### Results for crystals of space group P4_2/nmc: lattice parameter c, elastic constant C44 and minimum direct gap

I've put the lattice parameter c, elastic constant C44 and minimum direct gap of 6 crystals of space group P4_2/nmc into the table below. The figures come from r2SCAN+D3(BJ) calculations run in the unnamed code. The mean atomic mass isn't a calculated result, of course: it follows directly from the formula.

```
crystal    c (Å)  mean atomic mass (u)  C44 (GPa)  minimum direct gap (eV)
SnS2     10.9957                    61         12                      1.4
GeS2     11.0215                    46         12                      1.8
SiS2     11.0577                    31         12                      2.3
HgI2     12.5649                   151          6                      1.5
ZnI2     12.5668                   106          8                      2.9
MgI2     12.8183                    93          7                      4.0
```

Split the table into the 3 crystals that contain sulfur and the rest, and the mean elastic constant C44 is 12 GPa in the first group and 7 GPa in the second. Broadly, the higher the mean atomic mass, the lower the elastic constant C44, though the rule is not strict. The trend breaks down for ZnI2 and MgI2. Although ZnI2 has the higher mean atomic mass of the two (106 u and 93 u), its elastic constant C44 is higher than that of MgI2 (8 GPa and 7 GPa).